Density of states near the Fermi level and net spin moment per atom of films that contain iron

This table holds density of states near the Fermi level and net spin moment per atom for 9 films that contain iron. The calculations used LDA (VWN) as implemented in FLEUR MaX-R8.1. Geometries were taken from an earlier relaxation with PBEsol.

| crystal | crystal structure | film | DOS within 0.2 eV of the Fermi level (states/eV per atom) | net moment per atom (μB) |
|---|---|---|---|---|
| Fe3Sn(0001) | P6_3/mmc | 8.5 Å | 0.775 | 1.6 |
| FeCoB(110) | Fmmm | 7.1 Å | 0.818 | 1.0 |
| FePt(110) | P4/mmm | 11.4 Å | 0.870 | 1.6 |
| FePd3(111) | Cu3Au type | 4.4 Å | 1.049 | 1.0 |
| FeCo(100) | Cmmm | 8.3 Å | 1.099 | 2.2 |
| FeCu(110) | P4/mmm | 5.2 Å | 1.144 | 1.4 |
| FeNi2Pt(110) | Pmmm | 8.4 Å | 1.154 | 1.1 |
| Fe3Pt(111) | Cu3Au type | 8.5 Å | 1.296 | 2.1 |
| FeRu2(0001) | – | 13 Å, Fe at the surface | 1.360 | 0.8 |

We see no clear link between the net spin moment per atom and the density of states near the Fermi level here. Of all crystals here, FeCo(100) has the largest net spin moment per atom (2.2 μB) and FeRu2(0001) the smallest net spin moment per atom (0.8 μB).